We calculated the minimum direct gap, electron affinity and ionisation energy of 12 films that contain scandium. The method was PBE. The calculations ran in SIESTA 5.4.2. These calculations start from structures relaxed with PBEsol.

\begin{tabular}{lrrrrr}
\hline
crystal & crystal structure & film & minimum direct gap (eV) & electron affinity (eV) & ionisation energy (eV) \\
\hline
Sc2O3(11-20) & R-3 & 10.7 Å & 3.8 & 2.55 & 6.294 \\
MgScGaO4(11-20) & R3m & 8.2 Å & 3.1 & 2.39 & 5.499 \\
ScGaHgO4(11-20) & R3m & 8.3 Å & 1.7 & 4.09 & 5.737 \\
YSc2In2N5(010) & Immm & 9.3 Å & 1.4 & 2.21 & 3.632 \\
Sc2InN3(010) & Immm & 9.1 Å & 1.4 & 2.66 & 3.856 \\
ScP(11-20) & P6\_3/mmc & 3.7 Å & 1.0 & 4.11 & 5.095 \\
Sc3Al2N5(100) & C2/m & 8.8 Å & 1.0 & 2.75 & 3.694 \\
Sc5InN6(100) & C2/m & 9.5 Å & 0.9 & 2.55 & 3.118 \\
YScInN3(001) & – & 10 Å, Y at the surface & 0.6 & 1.82 & 2.459 \\
Sc3InN4(11-20) & R-3m & 8.0 Å & 0.5 & 2.89 & 3.373 \\
Y2ScInN4(010) & C2/m & 8.4 Å & 0.5 & 2.67 & 3.127 \\
ScAlInN3(11-20) & P3m1 & 7.8 Å & 0.4 & 3.47 & 3.843 \\
\hline
\end{tabular}

Sc2O3(11-20) has the highest ionisation energy, with 6.294 eV. YScInN3(001) has the lowest, with 2.459 eV. Crystals with a higher ionisation energy mostly have a larger minimum direct gap as well. The tendency does not hold for ScAlInN3(11-20) and Sc5InN6(100). The ionisation energy of ScAlInN3(11-20) is 3.843 eV, that of Sc5InN6(100) is 3.118 eV. The minimum direct gap of ScAlInN3(11-20) is 0.4 eV, that of Sc5InN6(100) is 0.9 eV, so it is smaller for ScAlInN3(11-20).